**Mean nearest-neighbour distance and effective electron mass across a set of crystals that contain scandium**

This table collects calculated values for 7 crystals that contain scandium. The properties shown are mean nearest-neighbour distance and effective electron mass, and every value comes from PBEsol calculations in VASP 6.6.1.

```
crystal	structure	mean nearest-neighbour distance (Å)	electron mass (mₑ)
Sc3Ga2N5	R-3m	2.18	0.4
Sc3Al2N5	R-3m	2.14	0.3
Sr2ScNbO6	P4/mmm	2.13	0.6
ScInO3	P-3m1	2.12	0.5
ScAgO2	R3m	2.10	0.5
ScAl2GaN4	P3m1	1.93	0.9
Sc2SiGeO7	C2/m	1.76	2.0
```

- Comparing any two crystals in the table, the one with the larger effective electron mass will usually have the smaller mean nearest-neighbour distance. This is a general pattern rather than a rule without exceptions.
- We can see an exception when we compare Sr2ScNbO6 with ScAgO2. Sr2ScNbO6 has the larger effective electron mass (0.6 mₑ against 0.5 mₑ), and yet its mean nearest-neighbour distance of 2.13 Å is larger than the 2.10 Å of ScAgO2.
- Among these crystals, the effective electron mass is largest for Sc2SiGeO7, where it reaches 2.0 mₑ. It is smallest for Sc3Al2N5, at 0.3 mₑ.